Computed density of states near the Fermi level and work function of films with (100) faces

12 films with (100) faces, each with its density of states near the Fermi level and work function. The numbers come from my PBEsol calculations in VASP. All structures had been relaxed with LDA first.

```
crystal        crystal structure                     film  DOS within 0.2 eV of the Fermi level (states/eV per atom)  work function (eV)
ZrTiN(100)                Pmn2_1                    4.7 Å                                                       1.00               3.430
Hf2Ta3(100)                 C2/m                   20.7 Å                                                       1.25               3.434
Ta5VC6(100)                 C2/m                   13.2 Å                                                       0.31               3.679
Nb2W3Mo2(100)               C2/m                    9.9 Å                                                       0.75               3.937
TiGe2(100)                  Fddd                    6.2 Å                                                       0.87               4.084
TaW(100)                    Cmmm                   11.1 Å                                                       1.07               4.138
WMoSi4(100)                 Cmmm                    4.5 Å                                                       0.72               4.356
CoGe(100)                   C2/m                   11.3 Å                                                       0.69               4.560
CdGeTe2(100)                   –  12 Å, Cd at the surface                                                       0.32               4.597
Nb2AsP(100)                 Imm2                   10.0 Å                                                       0.59               4.621
NiAs2(100)                  Pnnm                   11.7 Å                                                       0.31               4.776
Ni6Pt(100)                  C2/m                   14.9 Å                                                       1.62               4.819
```

Sorting by density of states near the Fermi level gives no clear order in the work function. The 3 crystals that contain tantalum have a mean work function of 3.750 eV. The others average 4.353 eV. The work function is largest for Ni6Pt(100), with 4.819 eV, and smallest for ZrTiN(100), with 3.430 eV.